For 10 films that contain lanthanum, we collect here the mean nearest-neighbour distance, electron affinity and minimum direct gap as calculated with PBEsol using Quantum ESPRESSO.

```json
[
  {"crystal": "NaLaCd4P4(100)", "crystal structure": "P2/m", "film": "21.0 Å", "mean nearest-neighbour distance (Å)": 2.64, "electron affinity (eV)": 3.5, "minimum direct gap (eV)": 0.8},
  {"crystal": "LaTaN2O(110)", "crystal structure": "Fmmm", "film": "8.4 Å", "mean nearest-neighbour distance (Å)": 2.06, "electron affinity (eV)": 3.6, "minimum direct gap (eV)": 1.1},
  {"crystal": "LaTeF(100)", "crystal structure": "P4/nmm", "film": "10.6 Å", "mean nearest-neighbour distance (Å)": 2.65, "electron affinity (eV)": 3.1, "minimum direct gap (eV)": 1.2},
  {"crystal": "La2S2O(010)", "crystal structure": "Pnma", "film": "6.1 Å", "mean nearest-neighbour distance (Å)": 2.49, "electron affinity (eV)": 2.8, "minimum direct gap (eV)": 2.0},
  {"crystal": "La2SO2(10-11)", "crystal structure": "P-3m1", "film": "9.3 Å", "mean nearest-neighbour distance (Å)": 2.47, "electron affinity (eV)": 2.0, "minimum direct gap (eV)": 3.0},
  {"crystal": "LaAgO2(11-20)", "crystal structure": "R-3m", "film": "3.8 Å", "mean nearest-neighbour distance (Å)": 2.05, "electron affinity (eV)": 1.9, "minimum direct gap (eV)": 3.0},
  {"crystal": "La3YO6(010)", "crystal structure": "Cm", "film": "3.9 Å", "mean nearest-neighbour distance (Å)": 2.22, "electron affinity (eV)": 1.4, "minimum direct gap (eV)": 3.0},
  {"crystal": "LaOF(11-20)", "crystal structure": "R-3m", "film": "8.0 Å", "mean nearest-neighbour distance (Å)": 2.35, "electron affinity (eV)": 1.1, "minimum direct gap (eV)": 3.7},
  {"crystal": "LaCl3(0001)", "crystal structure": "P6_3/m", "film": "6.5 Å", "mean nearest-neighbour distance (Å)": 2.77, "electron affinity (eV)": 3.0, "minimum direct gap (eV)": 3.8},
  {"crystal": "La2O3(001)", "crystal structure": "P-3m1", "film": "18.1 Å", "mean nearest-neighbour distance (Å)": 2.42, "electron affinity (eV)": 1.6, "minimum direct gap (eV)": 4.0}
]
```

The largest minimum direct gap in the table belongs to La2O3(001) (4.0 eV), and the smallest to NaLaCd4P4(100) (0.8 eV). Looking down the table, the crystals with a larger electron affinity mostly show a smaller minimum direct gap. Not every crystal follows this pattern. Compare LaCl3(0001) and LaAgO2(11-20), whose electron affinity values are 3.0 eV and 1.9 eV, respectively. Although the electron affinity of LaCl3(0001) is larger, its minimum direct gap (3.8 eV) is larger than that of LaAgO2(11-20) (3.0 eV).